## Computed values of minimum direct gaps in crystals of two elements

The workflow computed minimum direct gaps for 16 crystals of two elements. It used HSE06@PBE as the method and GPAW 26.7.0 as the program. The results are collected in the following table. Before these calculations, the structures had been relaxed with PBEsol. The mean atomic mass is not a calculated result. It follows directly from the chemical formula.

\begin{tabular}{lrrr}
\hline
crystal & structure & mean atomic mass (u) & minimum direct gap (eV) \\
\hline
BaF2 & fluorite & 58.4 & 8.99 \\
RbCl & CsCl type & 60.5 & 6.53 \\
ZrO2 & fluorite & 41.1 & 5.74 \\
ZrO2 & P4\_2/mnm & 41.1 & 5.63 \\
KI & rock salt & 83.0 & 4.91 \\
Ta2O5 & Pmmn & 63.1 & 4.54 \\
BaH2 & Pnma & 46.4 & 4.38 \\
RbO & P6\_3/mmc & 50.7 & 4.24 \\
SrS & rock salt & 59.8 & 4.00 \\
GeSe2 & I-42d & 76.9 & 2.50 \\
Ag2S & Cmcm & 82.6 & 2.14 \\
Mg3P2 & Pn-3m & 27.0 & 1.92 \\
NaSi & C2/c & 25.5 & 1.80 \\
Si2Ge & Imm2 & 42.9 & 1.64 \\
Si7Ge & Pmm2 & 33.7 & 1.22 \\
CdAs & Pbca & 93.7 & 1.00 \\
\hline
\end{tabular}

For BaF2, the minimum direct gap is 8.99 eV. No other crystal in the table reaches this value. At the other end, CdAs has the smallest minimum direct gap, 1.00 eV. Knowing the minimum direct gap of a crystal in this table says little about its mean atomic mass. The 3 crystals that contain silicon have a mean minimum direct gap of 1.55 eV. The other crystals have a mean minimum direct gap of 4.35 eV.